The table lists the change in volume per atom and substitution energy of 10 point defects in crystals that contain nitrogen, calculated with MACE-MPA-0 in MACE 0.3.16.

| crystal | crystal structure | defect | change in volume (%) | substitution energy (eV) |
|---|---|---|---|---|
| BN | wurtzite | S-doped, cell of 36 atoms | 5.5 | 6.30 |
| AlGa2N3 | P3m1 | Hg-doped, cell of 24 atoms | 2.9 | 5.04 |
| Zr2CN | R-3m | S-doped, cell of 28 atoms | 2.8 | 1.11 |
| HfTiN2 | P4/mmm | Sn-doped, cell of 32 atoms | 1.9 | 6.08 |
| TiCrN2 | P4/mmm | Mn-doped, cell of 32 atoms | 0.5 | 0.28 |
| Ga2InN3 | P3m1 | Ge-doped, cell of 36 atoms | 0.4 | 1.17 |
| Hf3TiN4 | Pm-3m | O-doped, cell of 32 atoms | 0.4 | -1.59 |
| YSc2In2N5 | Imm2 | O-doped, cell of 30 atoms | 0.2 | -3.32 |
| MoN | P6_3/mmc | W-doped, cell of 32 atoms | 0.0 | 0.31 |
| HfN | rock salt | Mg-doped, cell of 54 atoms | -0.4 | 0.87 |

Among these crystals, the change in volume per atom is largest for S-doped BN and smallest for Mg-doped HfN, at 5.5 % and -0.4 % respectively. There is a tendency for a higher substitution energy to go with a larger change in volume per atom. One counterexample is Mg-doped HfN, whose substitution energy of 0.87 eV is higher than that of O-doped Hf3TiN4 (-1.59 eV), although its change in volume per atom, -0.4 %, is smaller than the 0.4 % of O-doped Hf3TiN4. Each defect is neutral, and its energy is given for exchange of atoms with the pure elements.